Distance to the site's neighbours and change in volume per atom for point defects in crystals that contain silicon

The table below covers 9 point defects in crystals that contain silicon. For each one it gives the distance to the site's neighbours and change in volume per atom as I computed them with MS2 in GPAW 26.7.0.

```
crystal   crystal structure                                          defect  mean distance to neighbours (Å)  change in volume (%)
TaSiC2                 P3m1                                          25% As                           2.3544                  15.8
TiSiO4                F-43m                                           25% F                           1.8717                   8.1
WSi2                 P6_222                                        16.7% As                           2.6570                   3.3
Si                  diamond                                        6.25% Al                           2.4147                   1.7
Ti3V2Si3           P6_3/mcm                       W-doped, cell of 32 atoms                           2.5679                   0.6
SiGe3                  P3m1                                        4.17% As                           2.4962                   0.4
SiGe5                P6_3mc                       P-doped, cell of 36 atoms                           2.4250                   0.0
Si3Sn                  P2/m                                         16.7% P                           2.4661                  -1.7
Si2GeSn                Pmm2  25% B, +1.5% biaxial strain in the (001) plane                           2.1562                  -5.5
```

The distance to the site's neighbours tells you little about the change in volume per atom in this table. I don't see a consistent pattern. The distance to the site's neighbours ranges from 1.8717 Å for TiSiO4 with 25% F up to 2.6570 Å for WSi2 with 16.7% As.